For 11 crystals that contain tellurium, the Young's modulus and minimum optical phonon frequency were calculated with PET-OMAD-S, using UPET 0.3.1, and the results are collected in the following table.

```json
[
  {"crystal": "Zn2Be2Te3S", "structure": "Cm", "Young's modulus (GPa)": 82.75, "min. optical phonon at Γ (cm⁻¹)": 49},
  {"crystal": "PdTe2", "structure": "CdI2 type", "Young's modulus (GPa)": 74.77, "min. optical phonon at Γ (cm⁻¹)": 71},
  {"crystal": "Pt2TeS", "structure": "P2_1/m", "Young's modulus (GPa)": 73.61, "min. optical phonon at Γ (cm⁻¹)": 67},
  {"crystal": "ZnPb2Te2S", "structure": "P-3m1", "Young's modulus (GPa)": 56.64, "min. optical phonon at Γ (cm⁻¹)": 36},
  {"crystal": "ZnCdTeSe", "structure": "R3m", "Young's modulus (GPa)": 48.11, "min. optical phonon at Γ (cm⁻¹)": 36},
  {"crystal": "Zn2CdHgTe4", "structure": "R3m", "Young's modulus (GPa)": 43.86, "min. optical phonon at Γ (cm⁻¹)": 21},
  {"crystal": "Sb4Te3Se3", "structure": "C2/m", "Young's modulus (GPa)": 42.25, "min. optical phonon at Γ (cm⁻¹)": 28},
  {"crystal": "Ca2YInTe5", "structure": "P2_1", "Young's modulus (GPa)": 40.90, "min. optical phonon at Γ (cm⁻¹)": 27},
  {"crystal": "Mg6Te2SeS3", "structure": "P3m1", "Young's modulus (GPa)": 35.98, "min. optical phonon at Γ (cm⁻¹)": 22},
  {"crystal": "Na2Cd3Te4", "structure": "P-43m", "Young's modulus (GPa)": 20.72, "min. optical phonon at Γ (cm⁻¹)": 36},
  {"crystal": "Li3VTe4", "structure": "P-43m", "Young's modulus (GPa)": 5.14, "min. optical phonon at Γ (cm⁻¹)": 10}
]
```

A tendency can be seen in the table: a higher Young's modulus mostly comes with a higher minimum optical phonon frequency. Not every pair follows this pattern. For Zn2CdHgTe4 the Young's modulus is 43.86 GPa and for Na2Cd3Te4 it is 20.72 GPa, so Zn2CdHgTe4 has the higher Young's modulus, yet the minimum optical phonon frequency of Zn2CdHgTe4, 21 cm⁻¹, is lower than the 36 cm⁻¹ of Na2Cd3Te4. The minimum optical phonon frequency ranges from 10 cm⁻¹ for Li3VTe4 to 71 cm⁻¹ for PdTe2.